Calculated values of band gap and effective electron mass for crystals that contain cadmium

The following table reports calculated band gap and effective electron mass for 6 crystals that contain cadmium, obtained with WC in FLEUR. All calculations were performed on structures that had previously been relaxed with r2SCAN. The mean atomic mass is determined by the composition and is therefore not an outcome of the calculations. Band gaps from WC are generally smaller than measured gaps, and the values here should be read accordingly.

```
crystal	structure	band gap (eV)	mean atomic mass (u)	electron mass (mₑ)
Sc2CdO4	spinel	2.7	38.05	0.352
CsRbCd2Br6	Fm-3m	0.7	92.26	0.140
CdS	wurtzite	1.0	72.23	0.113
La2CdS4	spinel	1.0	74.07	0.241
MgZnCd2Te4	Pm	0.9	103.11	0.086
Cd5HgS6	P3m1	0.5	79.58	0.080
```

The largest effective electron mass in the table belongs to Sc2CdO4 (0.352 mₑ) and the smallest effective electron mass to Cd5HgS6 (0.080 mₑ). In general, the effective electron mass increases with the band gap, so that a larger band gap mostly goes along with a larger effective electron mass. This trend is not without exceptions. CdS has a larger band gap than CsRbCd2Br6 (1.0 eV against 0.7 eV), yet its effective electron mass is smaller (0.113 mₑ against 0.140 mₑ).